For 13 crystals of two elements, the table gives volume per atom and density. The values come from vdW-DF-C09 calculations that I run in SIESTA. The mean atomic mass is not a calculated result. It follows from the formula alone.

```
crystal     structure  mean atomic mass (u)  volume per atom (Å³)  density (g/cm³)
Mg2Sn    antifluorite                 55.77                 25.80            3.590
Ge5C3           P-43m                 49.90                 14.73            5.624
CaNi2     cubic Laves                 52.49                 14.66            5.945
Ba4Bi3          I-43d                168.04                 41.11            6.788
MoSe2             R3m                 84.63                 20.30            6.922
In2O3          P3_121                 55.53                 12.52            7.367
La4Bi3          I-43d                168.94                 33.36            8.409
Zn7Ag           P-6m2                 70.69                 13.73            8.548
TaSe2        P6_3/mmc                112.96                 21.84            8.591
Ag9Sn5           P3m1                111.74                 20.53            9.040
InAg7           Fm-3m                108.74                 17.22           10.484
Ti5Ir3         P4/mmm                102.00                 14.93           11.347
HfN         NiAs type                 96.25                 11.51           13.882
```

Crystals with a larger volume per atom mostly have a higher mean atomic mass as well, though not without exception. Compare Mg2Sn with InAg7. The volume per atom is 25.80 Å³ for Mg2Sn and 17.22 Å³ for InAg7. The mean atomic mass is 55.77 u and 108.74 u. So Mg2Sn has the larger volume per atom and yet the lower mean atomic mass. Ge5C3 and HfN break the trend too: Ge5C3 has the larger volume per atom (14.73 Å³ against 11.51 Å³), yet its mean atomic mass of 49.90 u is lower than the 96.25 u of HfN. Nearly the same volume per atom, 14.73 Å³ for Ge5C3 and 14.93 Å³ for Ti5Ir3, comes here with clearly different values of mean atomic mass: 49.90 u and 102.00 u. Ba4Bi3 has the largest volume per atom in the table, 41.11 Å³, and HfN the smallest, 11.51 Å³.